# The mean nearest-neighbour distance and density of selected crystals that contain iron, as calculated

What follows is a table of mean nearest-neighbour distance and density for 10 crystals that contain iron, computed with MACE 0.3.16 at the MACE-MPA-0 level. Unlike the other columns, the mean atomic mass is not calculated in these runs. It is derived from the formula alone.

\begin{tabular}{lrrrr}
\hline
crystal & structure & mean nearest-neighbour distance (Å) & mean atomic mass (u) & density (g/cm³) \\
\hline
KFeF3 & cubic perovskite & 2.28 & 30.4 & 3.4 \\
Fe3O4 & Fd-3m & 2.00 & 33.1 & 4.8 \\
Ca2FeSbO6 & P2\_1/m & 2.07 & 35.4 & 4.8 \\
FeRh2O4 & spinel & 2.04 & 46.5 & 6.7 \\
Nb3Ga2Fe3C2 & P-4m2 & 2.15 & 61.0 & 7.6 \\
FeNi & P2/m & 2.50 & 57.3 & 8.3 \\
Fe3Pd & Cmmm & 2.62 & 68.5 & 8.7 \\
Fe2Pt & C2/m & 2.58 & 102.3 & 12.5 \\
Fe2Co3Au3 & Pmmm & 2.62 & 109.9 & 13.0 \\
FeAu4 & R-3m & 2.79 & 168.7 & 16.4 \\
\hline
\end{tabular}

Among the crystals listed, the largest mean nearest-neighbour distance belongs to FeAu4 (2.79 Å) and the smallest mean nearest-neighbour distance to Fe3O4 (2.00 Å). The densities and mean nearest-neighbour distances in the table broadly rise together, so that a crystal with a higher density usually also has a larger mean nearest-neighbour distance. Set against KFeF3, FeRh2O4 breaks the pattern: with 6.7 g/cm³ its density is higher than the 3.4 g/cm³ of KFeF3, but with 2.04 Å its mean nearest-neighbour distance is smaller than the 2.28 Å of KFeF3.